**Surface energy, mean nearest-neighbour distance, density of states near the Fermi level and work function across films that contain titanium**

This table holds calculated values of the surface energy, mean nearest-neighbour distance, density of states near the Fermi level and work function for 10 films that contain titanium. The calculations were done in VASP at the PBEsol level.

| crystal | crystal structure | film | surface energy (J/m²) | mean nearest-neighbour distance (Å) | DOS within 0.2 eV of the Fermi level (states/eV per atom) | work function (eV) |
|---|---|---|---|---|---|---|
| Ti2Mo3(100) | C2/m | 19.0 Å | 2.5 | 2.606 | 1.065 | 3.504 |
| TiAlCo2(110) | P4/mmm | 6.2 Å | 2.1 | 2.426 | 0.578 | 4.678 |
| TiNiSi4(101) | P4/mmm | 9.5 Å | 1.6 | 2.361 | 0.482 | 5.017 |
| ZrTiN2(11-20) | P-6m2 | 7.6 Å | 2.8 | 2.067 | 0.558 | 3.646 |
| HfTiN(110) | Pmn2_1 | 8.0 Å | 2.7 | 2.072 | 1.040 | 3.145 |
| TiMo3N2(010) | Imm2 | 8.4 Å | 2.2 | 2.046 | 0.605 | 3.942 |
| TiRu2(001) | I4_1/amd | 11.7 Å | 2.7 | 2.618 | 1.350 | 4.735 |
| Ti3Pb(0001) | P6_3/mmc | 4.7 Å | 1.5 | 2.739 | 1.975 | 4.225 |
| TiTaRu2(110) | P4/mmm | 6.5 Å | 2.6 | 2.627 | 0.784 | 4.679 |
| TiTaSi2(11-20) | P-6m2 | 7.3 Å | 2.1 | 2.581 | 0.774 | 3.590 |

There is a general tendency for the mean nearest-neighbour distance to be larger in crystals whose density of states near the Fermi level is higher. Not every pair follows this. Although TiMo3N2(010) has a higher density of states near the Fermi level than TiNiSi4(101) (0.605 states/eV per atom against 0.482 states/eV per atom), its mean nearest-neighbour distance is smaller (2.046 Å against 2.361 Å).